For 11 crystals that contain silicon we compute the density and minimum direct gap with PBEsol in VASP 6.6.1. The table gives the values.

```
crystal,structure,density (g/cm³),minimum direct gap (eV)
SiSn2PbO8,I-4m2,6.8,0.2
Si3Ge,P2/m,3.2,0.6
Si7Ge,P3m1,2.7,0.8
Cu4SiCS6,C2,3.9,0.8
Si4SnC5,Cm,4.3,1.3
Si4GeC5,I-4m2,3.8,1.4
Ti2SiPbO6,P4/mmm,6.1,1.5
HfSi4GeN8,I-4,5.3,2.5
BaIn2Si2O8,P-3,4.2,3.1
Si2GeSnO8,P3,2.9,3.4
Y2Si2O7,P2_1/m,4.1,5.3
```

SiSn2PbO8 has the highest density in the table (6.8 g/cm³), and Si7Ge has the lowest density (2.7 g/cm³). Comparing the minimum direct gap with the density, we see no consistent pattern. The mean density is 3.6 g/cm³ among the 5 crystals that contain germanium and 4.9 g/cm³ among the others.